Crystals that contain oxygen and their calculated band gaps

For 7 crystals that contain oxygen we calculated the band gaps with LDA in VASP 6.6.1, and the table collects the results. The geometry of each crystal comes from an earlier relaxation with PBE. We didn't compute the mean atomic mass. It is set by the formula of each crystal.

```
crystal            band gap (eV)  mean atomic mass (u)
Al2O3 (C2/m)                 4.3                 20.39
ZrSiN2O (Cc)                 3.2                 32.66
Na2SeO4 (Fddd)               3.1                 26.99
Ca2TaBiO6 (I4/m)             2.4                 56.61
BaSrTiSnO6 (Pmmm)            2.4                 48.75
TaWO4 (Cmmm)                 0.0                 71.46
HfNbGe2O8 (I-4)              0.0                 45.39
```

In general, a larger band gap comes with a lower mean atomic mass in this table, with some exceptions. Not every pair fits. For Ca2TaBiO6 the band gap is 2.4 eV and for HfNbGe2O8 it is 0.0 eV, so Ca2TaBiO6 is ahead there. Its mean atomic mass, however, is higher: 56.61 u for Ca2TaBiO6, 45.39 u for HfNbGe2O8.